### Computed lattice parameter a and minimum direct gap of crystals of space group Fm-3m that contain oxygen

We calculated lattice parameter a and minimum direct gap for 9 crystals of space group Fm-3m that contain oxygen. The method was AM05. The program was VASP 6.6.1. The results are listed below. Unlike the other columns, the mean atomic mass needs no calculation. It is fixed by the formula.

```
crystal,a (Å),mean atomic mass (u),minimum direct gap (eV)
Sr2ZnWO6,7.9509,52,3.02
Sr2MgWO6,7.9157,48,2.94
ScTaPb2O6,8.1009,74,2.57
Sr2TaGaO6,7.8953,52,3.95
Ba2HfTiO6,8.1242,60,2.41
Sr2TaAlO6,7.7866,48,3.60
SnAsO3,7.8707,48,1.01
HfTiSn2O6,7.9907,56,1.76
Sr2TaInO6,8.1769,57,4.26
```

The lattice parameter a ranges from 7.7866 Å for Sr2TaAlO6 to 8.1769 Å for Sr2TaInO6. Crystals with a higher mean atomic mass mostly have a larger lattice parameter a as well. Compare ScTaPb2O6 with Sr2TaInO6. The mean atomic mass of ScTaPb2O6, 74 u, is higher than the 57 u of Sr2TaInO6. The lattice parameter a of ScTaPb2O6, 8.1009 Å, is smaller than the 8.1769 Å of Sr2TaInO6. This goes against the tendency.